**Calculated net spin moment per atom, work function and mean nearest-neighbour distance for films that contain tellurium**

Using VASP and the PBEsol method, we computed the net spin moment per atom, work function and mean nearest-neighbour distance for 10 films that contain tellurium, and the table gathers them in one place.

| crystal | crystal structure | film | net moment per atom (μB) | work function (eV) | mean nearest-neighbour distance (Å) |
|---|---|---|---|---|---|
| MnCrTe2(11-20) | P-3m1 | 6.1 Å | 1.8 | 4.264 | 2.662 |
| CsNdTe2(11-20) | R-3m | 4.6 Å | 0.8 | 4.387 | 3.203 |
| Eu2TeS(110) | P4/mmm | 6.1 Å | 3.5 | 3.118 | 2.906 |
| MnNiTe2(11-20) | R-3m | 5.7 Å | 0.9 | 4.258 | 2.571 |
| MnFeTe2(11-20) | P-3m1 | 4.1 Å | 1.5 | 4.539 | 2.590 |
| Cr3Te2Se(11-20) | P-6m2 | 5.7 Å | 2.0 | 4.250 | 2.621 |
| Cr2SbTe(11-20) | P-6m2 | 4.0 Å | 1.6 | 4.556 | 2.652 |
| Tl2NiSnTe4(100) | I-42m | 8.4 Å | 0.2 | 4.743 | 2.742 |
| Mn3FeTe4(10-10) | P-3m1 | 7.1 Å | 1.6 | 4.544 | 2.613 |
| EuTe(001) | rock salt | 6.4 Å | 3.5 | 3.095 | 3.171 |

- On the whole, the work function and the net spin moment per atom move in opposite directions: where the work function is larger, the net spin moment per atom is usually smaller.
- One exception is Cr2SbTe(11-20). Its work function of 4.556 eV is larger than the 4.387 eV of CsNdTe2(11-20), but its net spin moment per atom, at 1.6 μB, is larger than that of CsNdTe2(11-20), at 0.8 μB.
- Another case of this kind involves Mn3FeTe4(10-10) and MnNiTe2(11-20). With a larger work function of 4.544 eV against 4.258 eV for MnNiTe2(11-20), Mn3FeTe4(10-10) might be expected to follow the tendency, yet its net spin moment per atom of 1.6 μB is larger than the 0.9 μB found for MnNiTe2(11-20).